**Lattice parameter c, Poisson's ratio and band gap calculated for crystals of space group P4/mmm that contain sulfur**

The table gives the lattice parameter c, Poisson's ratio and band gap calculated for 6 crystals of space group P4/mmm that contain sulfur. The calculations were performed with Quantum ESPRESSO at the PBE level.

```
crystal  c (Å)  Poisson's ratio  band gap (eV)
Sr2SeS   6.180           0.2285          2.363
BaSrSO   6.138           0.2381          1.823
Pb2SeS   6.109           0.2604          0.368
GeSnS2   5.657           0.2381          0.000
Cd2SeS   5.609           0.2997          0.000
LiInS    5.306           0.2540          0.000
```

Of all entries, Cd2SeS shows the highest Poisson's ratio (0.2997) and Sr2SeS the lowest (0.2285). Crystals with a larger lattice parameter c tend to have a lower Poisson's ratio. An exception is found for Pb2SeS and GeSnS2. The lattice parameter c of Pb2SeS is larger (6.109 Å against 5.657 Å), yet its Poisson's ratio is higher (0.2604 against 0.2381). Measured band gaps are, as a rule, larger than those calculated with PBE.